**Maximum atomic spin moment and volume per atom computed for crystals of three elements**

Calculated maximum atomic spin moment and volume per atom of 9 crystals of three elements (r2SCAN+rVV10, the unnamed code). The mean atomic mass requires no calculation, only the formula.

```
crystal  structure  max. spin moment of an atom (μB)  mean atomic mass (u)  volume per atom (Å³)
Ni3SO6          R3                               1.6                  30.4                   9.0
NbNiO4        P2/c                               0.9                  35.9                  10.2
SrCoF6        R-3m                               3.5                  32.6                  12.4
InFeCo2    Heusler                               3.1                  72.1                  13.0
FeNiPt2     P4/mmm                               3.5                 126.2                  13.4
TiCoF6      P4/mmm                               2.6                  27.6                  14.4
SrEu3O4      Pm-3m                               6.6                  75.9                  16.1
MnPS3         C2/m                               4.4                  36.4                  20.6
MnGa2S4      P-3m1                               4.4                  46.1                  20.6
```

In most cases a crystal with a larger maximum atomic spin moment also has a larger volume per atom. Compared with TiCoF6, SrCoF6 has the larger maximum atomic spin moment (3.5 μB against 2.6 μB), yet its volume per atom of 12.4 Å³ is smaller than the 14.4 Å³ of TiCoF6.